### Mean nearest-neighbour distance and elastic constant C13 computed for crystals that contain hafnium

Below are mean nearest-neighbour distance and elastic constant C13 of 9 crystals that contain hafnium. All values were calculated in UPET with PET-OMat-S+D3(BJ).

```
crystal             mean nearest-neighbour distance (Å)  C13 (GPa)
Hf2SeS3 (P3m1)                                   2.5592         11
HfTiS4 (P-3m1)                                   2.4786         12
HfSiC2 (P-4m2)                                   1.9882        131
Zr3HfSe7S (P3m1)                                 2.6605         14
HfSe2 (CdI2 type)                                2.6683         11
ZrHfS4 (P-3m1)                                   2.5473         10
HfGe5N8 (R-3m)                                   1.9464         95
Hf2InPt2Sb (I-42d)                               2.7226        109
Zr3HfSe8 (P-3m1)                                 2.6761         14
```

The mean nearest-neighbour distance ranges from 1.9464 Å for HfGe5N8 to 2.7226 Å for Hf2InPt2Sb. These entries show no clear dependence of the mean nearest-neighbour distance on the elastic constant C13.